Computed formation energies of selected crystals of three elements

Using CP2K with PBE, the formation energies of 11 crystals of three elements were calculated, and they are listed in the following table. The mean atomic mass is taken from the formula, so it is not an output of the calculations.

| crystal | mean atomic mass (u) | formation energy (eV/atom) |
|---|---|---|
| Li2MnSn (Heusler) | 47 | −0.094 |
| ZrPtSi (Pnma) | 105 | −1.175 |
| TaAsP (P4/mmm) | 96 | −0.371 |
| YSc4N5 (I4/m) | 34 | −1.866 |
| HfNbP (Pnma) | 101 | −0.849 |
| ScAl3O6 (Cm) | 22 | −2.880 |
| LaCu2Si (R-3m) | 74 | −0.371 |
| Zn3Cd2O5 (R3m) | 50 | −1.192 |
| Mg2ZnO3 (C2/c) | 27 | −2.161 |
| Rb2Sn2O3 (R-3m) | 65 | −1.327 |
| Zr2TiO6 (I4/mmm) | 36 | −3.126 |

The formation energy and the mean atomic mass tend to rise together: a higher formation energy usually goes with a higher mean atomic mass. An exception is Li2MnSn, whose formation energy of −0.094 eV/atom is higher than that of ZrPtSi (−1.175 eV/atom), while its mean atomic mass, 47 u, is lower than that of ZrPtSi, 105 u.